The values in the table come from PBEsol calculations in VASP 6.6.1 and give the band gap, formation energy, density and mean nearest-neighbour distance of 15 crystals that contain fluorine.

| crystal | structure | band gap (eV) | formation energy (eV/atom) | density (g/cm³) | mean nearest-neighbour distance (Å) |
|---|---|---|---|---|---|
| Li2AgHF2 | P-3m1 | 0.00 | -1.417 | 4.5 | 2.0809 |
| RbHgCO3F | P-6m2 | 0.00 | -1.492 | 5.7 | 1.8155 |
| TlCuF4 | R-3m | 0.00 | -1.496 | 7.4 | 2.0926 |
| NaZnHF2 | Pmmm | 2.64 | -1.660 | 3.8 | 2.0207 |
| KPdF3 | cubic perovskite | 0.00 | -1.843 | 4.5 | 2.2862 |
| CsK3Ag4F12 | P422 | 0.00 | -1.864 | 4.7 | 2.3208 |
| CrNiF4 | Cmmm | 0.00 | -1.910 | 4.5 | 1.9704 |
| BaAuSF | P4/nmm | 0.51 | -1.935 | 8.0 | 2.6314 |
| Na3In2F5 | I4/mmm | 1.64 | -2.233 | 4.3 | 2.2977 |
| Li4CuF5 | I4/mmm | 0.00 | -2.485 | 3.4 | 1.9837 |
| Sc2CF2 | P-3m1 | 0.90 | -2.487 | 3.7 | 2.2022 |
| BaZnF4 | R-3m | 3.67 | -2.890 | 5.2 | 2.2242 |
| RbBF4 | Cmcm | 7.63 | -3.036 | 2.7 | 1.6452 |
| CaLiAlF6 | P-31m | 2.59 | -3.281 | 2.9 | 1.9346 |
| KLaF4 | P-6m2 | 4.71 | -3.536 | 5.2 | 2.3943 |

The table shows a general tendency for the formation energy to decrease as the band gap increases, although not in every case. NaZnHF2 and Li4CuF5 go against this tendency: NaZnHF2 has the larger band gap (2.64 eV against 0.00 eV), yet its formation energy is higher (-1.660 eV/atom against -2.485 eV/atom). A close match in band gap, 2.64 eV for NaZnHF2 and 2.59 eV for CaLiAlF6, comes here with a clear gap in formation energy, -1.660 eV/atom against -3.281 eV/atom. Band gaps calculated with PBEsol are usually smaller than measured ones.